### Density of states near the Fermi level and Fermi velocity across crystals of two elements

Below are r2SCAN+rVV10 values of density of states near the Fermi level and Fermi velocity for 7 crystals of two elements, obtained with VASP 6.6.1. Structures were relaxed beforehand with PBEsol. Mean atomic masses are taken from the formulas rather than computed.

| crystal | structure | mean atomic mass (u) | DOS within 0.2 eV of the Fermi level (states/eV per atom) | mean Fermi velocity (×10⁵ m/s) |
|---|---|---|---|---|
| CuIr | Cmmm | 127.88 | 0.947 | 4.35 |
| NiRu | P4/mmm | 79.88 | 1.158 | 4.35 |
| MoN | wurtzite | 54.98 | 0.677 | 3.96 |
| CuRu | Cmmm | 82.31 | 1.227 | 3.78 |
| AgO | P4_2/mmc | 61.93 | 0.415 | 3.77 |
| NbN | wurtzite | 53.46 | 0.260 | 3.47 |
| TiH2 | fluorite | 16.63 | 0.543 | 2.00 |

Where the density of states near the Fermi level is higher, the mean atomic mass is usually higher too. NiRu and CuIr run against this trend. The density of states near the Fermi level of NiRu is higher (1.158 states/eV per atom against 0.947 states/eV per atom), but its mean atomic mass is lower (79.88 u against 127.88 u). The density of states near the Fermi level is highest for CuRu, at 1.227 states/eV per atom, and lowest for NbN, at 0.260 states/eV per atom.